Here we list volume per atom and density for 7 crystals that contain boron. The calculations used PBEsol and were run in VASP 6.6.1. The column for mean atomic mass is taken from the formula. No calculation was needed for it.

| crystal | structure | volume per atom (Å³) | density (g/cm³) | mean atomic mass (u) |
|---|---|---|---|---|
| Ga5BAs6 | Pmm2 | 20.997 | 5.3 | 67.4 |
| CaGeBO | P4/nmm | 13.892 | 4.2 | 34.9 |
| V2InB2 | Cmmm | 11.263 | 7.0 | 47.7 |
| Mg2AlB6 | P6/mmm | 9.076 | 2.9 | 15.6 |
| Sc3ZrB2C4 | Amm2 | 11.577 | 4.2 | 29.6 |
| ScGaB2N4 | Amm2 | 8.950 | 4.5 | 24.0 |
| AlCu2BS4 | I-4 | 15.861 | 3.8 | 36.6 |

As a rule of thumb, a larger volume per atom comes with a higher mean atomic mass in this table. Some crystals do not follow it. CaGeBO is an exception. Its volume per atom is larger than that of V2InB2 (13.892 Å³ against 11.263 Å³). Yet its mean atomic mass is lower: 34.9 u against 47.7 u. Ga5BAs6 has the largest volume per atom in the table, 20.997 Å³. ScGaB2N4 has the smallest volume per atom, 8.950 Å³. The calculations cannot tell whether each crystal can be made. Some of them are known only from calculations.